This table lists the volume per atom, density and minimum direct gap of 17 crystals that contain molybdenum. All values were calculated with PBE+rVV10L in VASP.

| crystal | volume per atom (Å³) | density (g/cm³) | minimum direct gap (eV) |
|---|---|---|---|
| MoS2 (P6_3/mmc) | 18.18 | 4.87 | 1.669 |
| MoS2 (R3m) | 18.16 | 4.88 | 1.726 |
| Mo2SeS3 (P3m1) | 18.79 | 5.41 | 1.264 |
| MoSeS (P-3m1) | 19.47 | 5.88 | 1.550 |
| MoSeS (P-6m2) | 19.45 | 5.89 | 0.801 |
| MoSeS (R3m) | 19.38 | 5.91 | 1.612 |
| WMoS4 (P-6m2) | 18.30 | 6.17 | 1.490 |
| Mo2TeSeS2 (P3m1) | 20.52 | 6.24 | 1.202 |
| MoTeS (R3m) | 21.42 | 6.61 | 1.329 |
| MoSe2 (R3m) | 20.84 | 6.74 | 1.486 |
| Cd2WMoO8 (P2) | 12.81 | 6.83 | 2.519 |
| Mo2TeSe3 (P3m1) | 21.87 | 7.04 | 1.051 |
| MoTeSe (P-3m1) | 23.11 | 7.25 | 1.237 |
| Mo2Te3Se (P3m1) | 24.23 | 7.47 | 0.852 |
| WMoSe4 (P-6m2) | 20.84 | 7.91 | 1.291 |
| WMoTe2Se2 (P3m1) | 22.98 | 8.35 | 1.140 |
| WMoTe4 (P-6m2) | 25.50 | 8.58 | 0.940 |

Of the crystals listed, WMoTe4 has the highest density (8.58 g/cm³) and MoS2 (P6_3/mmc) the lowest (4.87 g/cm³). As a rule, the density is higher where the volume per atom is larger. This is a tendency, not a strict law. MoSeS (P-3m1) and Cd2WMoO8 are an example where the tendency fails: the volume per atom of MoSeS (P-3m1) is larger (19.47 Å³ against 12.81 Å³), and still its density, 5.88 g/cm³, is lower than the 6.83 g/cm³ found for Cd2WMoO8. To get the density, divide the mean atomic mass (in u) by the volume per atom (in Å³) and multiply by 1.6605. The result is in g/cm³. The mean density is 5.76 g/cm³ among the 9 crystals that contain sulfur and 7.52 g/cm³ among the others.